Each row of the table corresponds to one of 8 crystals that contain nickel and gives its density, transverse speed of sound, elastic constant C11 and longitudinal speed of sound. The values were calculated with PBEsol using Quantum ESPRESSO.

```
crystal      structure  density (g/cm³)  transverse speed of sound (km/s)  C11 (GPa)  longitudinal speed of sound (km/s)
AlNiCu            P3m1             6.87                              2.96        235                                5.83
Ti2Ni     antifluorite             5.34                              1.41        167                                5.19
Ni3Pt       Cu3Au type            13.20                              2.82        324                                5.35
ZnNi3C           Pm-3m             8.18                              2.88        403                                6.18
TiNiSn    half-Heusler             7.40                              3.17        246                                5.67
ScNi2      cubic Laves             6.83                              3.23        229                                6.11
ZrNiSn    half-Heusler             7.99                              3.16        259                                5.50
LaNi2Si2        I4/mmm             6.54                              3.10        229                                5.75
```

The density ranges from 5.34 g/cm³ for Ti2Ni up to 13.20 g/cm³ for Ni3Pt. In general, the elastic constant C11 follows the density: where the density is higher, the elastic constant C11 is usually higher too. Set against ZnNi3C, Ni3Pt breaks the pattern: with 13.20 g/cm³ its density is higher than the 8.18 g/cm³ of ZnNi3C, but with 324 GPa its elastic constant C11 is lower than the 403 GPa of ZnNi3C.